The following values of elastic constant C33 and mean nearest-neighbour distance were calculated for 15 crystals that contain indium with PBE+D3(BJ), using CP2K 2026.2. The mean atomic mass is not a calculated result but follows from the formula.

| crystal | structure | mean atomic mass (u) | C33 (GPa) | mean nearest-neighbour distance (Å) |
|---|---|---|---|---|
| LaInTe3 | P3m1 | 127 | 46.1 | 2.9507 |
| In2Te5 | I4/m | 124 | 58.6 | 2.8756 |
| CaIn2Si2 | P4mm | 65 | 60.3 | 2.7823 |
| Ga2In2Bi3As | R3m | 134 | 77.9 | 2.7287 |
| InAuSb2 | R3m | 139 | 56.2 | 2.7260 |
| GaInSb2 | R3m | 107 | 87.1 | 2.7151 |
| InAlSb2 | P3m1 | 96 | 97.9 | 2.7150 |
| Ga2In2Sb3As | R3m | 101 | 86.0 | 2.6647 |
| In4SbP3 | I-42m | 84 | 80.9 | 2.5951 |
| In3AsP2 | P3m1 | 80 | 113.1 | 2.5728 |
| AlIn2P3 | I-4m2 | 58 | 101.6 | 2.4639 |
| AlInB2Sb4 | P-4m2 | 81 | 119.1 | 2.4515 |
| InTlSbN | P3m1 | 114 | 78.0 | 2.4146 |
| InBAs2 | P-4m2 | 69 | 149.8 | 2.2832 |
| InBSbAs | R3m | 81 | 167.3 | 2.2818 |

Where the elastic constant C33 is higher, the mean nearest-neighbour distance is usually smaller. The tendency does not hold for InAlSb2 and InTlSbN. The elastic constant C33 of InAlSb2 is higher, 97.9 GPa against 78.0 GPa, but its mean nearest-neighbour distance, 2.7150 Å, is larger than that of InTlSbN, 2.4146 Å. Of the crystals listed, InBSbAs has the highest elastic constant C33 (167.3 GPa) and LaInTe3 the lowest elastic constant C33 (46.1 GPa).